### Substitution energy, maximum gap near the Fermi level and change in volume per atom in niobium-doped crystals

We use VASP to calculate, with r2SCAN, the substitution energy, maximum gap near the Fermi level and change in volume per atom of 10 niobium-doped crystals. The table collects the results.

| crystal | crystal structure | defect | substitution energy (eV) | max. gap near the Fermi level (eV) | change in volume (%) |
|---|---|---|---|---|---|
| Na2MoO4 | spinel | Nb-doped, cell of 28 atoms | 0.910 | 4.38 | 1.062 |
| LaYTa2O8 | C2 | Nb-doped, cell of 24 atoms | 0.435 | 4.23 | 0.048 |
| YVO4 | I4_1/amd | Nb-doped, cell of 36 atoms | -0.337 | 3.41 | 1.582 |
| Zr3HfO8 | Amm2 | Nb-doped, cell of 24 atoms | 3.290 | 3.32 | -0.762 |
| HfO2 | P4_2/nmc | Nb-doped, cell of 24 atoms | 3.633 | 3.30 | -0.371 |
| ZrHfTi2O8 | P2 | Nb-doped, cell of 24 atoms | 1.961 | 3.12 | 1.450 |
| AlN | wurtzite | Nb-doped, cell of 48 atoms | 4.040 | 2.98 | 1.530 |
| Ta2O5 | Cmmm | Nb-doped, cell of 28 atoms | 0.620 | 2.50 | -0.033 |
| SrTiO3 | I4/mcm | Nb-doped, cell of 40 atoms | 1.345 | 2.38 | 1.233 |
| W3MoO12 | Pmm2 | Nb-doped, cell of 32 atoms | -0.124 | 0.96 | 1.150 |

In this table, the substitution energy and the change in volume per atom show no clear relation. Of all entries, Nb-doped AlN shows the highest substitution energy (4.040 eV), while Nb-doped YVO4 shows the lowest substitution energy (-0.337 eV). Splitting the table, we find a mean substitution energy of 2.961 eV among the 3 crystals that contain hafnium and 0.984 eV among the remaining ones. The defect energies assume neutral defects and atoms exchanged with the pure elements.